Computed density of states near the Fermi level and formation energy of crystals of three elements

For 11 crystals of three elements, density of states near the Fermi level and formation energy were calculated with r2SCAN in GPAW. The table sums up what came out.

```
crystal,structure,DOS within 0.2 eV of the Fermi level (states/eV per atom),formation energy (eV/atom)
Li2CdGe,P-6m2,0.459,0.179
Ag2AuSn,F-43m,0.227,-0.003
Nb2CuRu,P4/mmm,0.744,-0.039
PtGe2Te3,Immm,0.385,-0.063
MnAu2Sn,Heusler,0.255,-0.121
In2AsP,P4/mmm,0.551,-0.125
Nb3Al2W3,Pmm2,0.853,-0.163
WMo2C3,Cm,0.183,-0.220
NaAuAs,P6_3/mmc,0.566,-0.347
CsHgSe,Cmcm,1.118,-0.547
ZrTa2C3,Immm,0.276,-0.872
```

We could not find any clear link between density of states near the Fermi level and formation energy in these results. Of all the crystals listed, Li2CdGe has the highest formation energy (0.179 eV/atom) and ZrTa2C3 the lowest (-0.872 eV/atom).